The outward shift of the neighbours and defect formation energy of point defects in crystals that contain molybdenum as calculated

Listed here are the outward shift of the neighbours and defect formation energy of 13 point defects in crystals that contain molybdenum, each value calculated with PET-OMat-S in UPET 0.3.1.

| crystal | crystal structure | defect | mean outward shift of neighbours (Å) | defect formation energy (eV) |
|---|---|---|---|---|
| TiAl2Mo3C2 | P3m1 | Al-on-Mo antisite (site 2 of 3), cell of 32 atoms | -0.02 | 0.7 |
| WMoSi3Ge | Amm2 | W-on-Mo antisite, cell of 36 atoms | 0.00 | 0.5 |
| AlPtMo6 | Pm-3 | Pt vacancy, cell of 31 atoms | -0.05 | 3.9 |
| TiMoC2 | R-3m | Mo-on-Ti antisite, cell of 28 atoms | 0.01 | 2.4 |
| TaWMo2N4 | P-6m2 | W-on-Mo antisite, cell of 32 atoms | -0.01 | 0.5 |
| MoSiGe | I4mm | Mo vacancy, cell of 26 atoms | -0.01 | 3.0 |
| TiMo | Cmmm | Mo vacancy, cell of 31 atoms | 0.00 | 2.5 |
| TaNbAl12Mo2 | Pmmm | Al-on-Mo antisite, cell of 32 atoms | 0.02 | 1.7 |
| Mn2MoSi | Heusler | Mn-on-Si antisite, cell of 32 atoms | 0.01 | 1.2 |
| Al8NiCuMo2 | P4/mmm | Ni-on-Mo antisite (next to 8 Al and 2 Cu), cell of 24 atoms | -0.03 | 0.5 |
| TiMo3N4 | P6_3/mmc | Mo-on-Ti antisite, cell of 32 atoms | 0.02 | 2.0 |
| Ti4AlMo2Sn | R-3m | Ti-on-Sn antisite, cell of 32 atoms | -0.07 | 0.9 |
| W2MoN3 | P-6m2 | Mo vacancy, cell of 23 atoms | 0.01 | -1.2 |

There is no clear tendency linking the defect formation energy with the outward shift of the neighbours among these crystals. In this table the highest defect formation energy belongs to the Pt vacancy in AlPtMo6, with 3.9 eV, and the lowest defect formation energy to the Mo vacancy in W2MoN3, with -1.2 eV. For the crystals that contain tungsten, 3 in all, the defect formation energy averages -0.1 eV, while the others average 1.9 eV. For the neutral defects listed, the energies are relative to the pure elements, with which atoms are exchanged.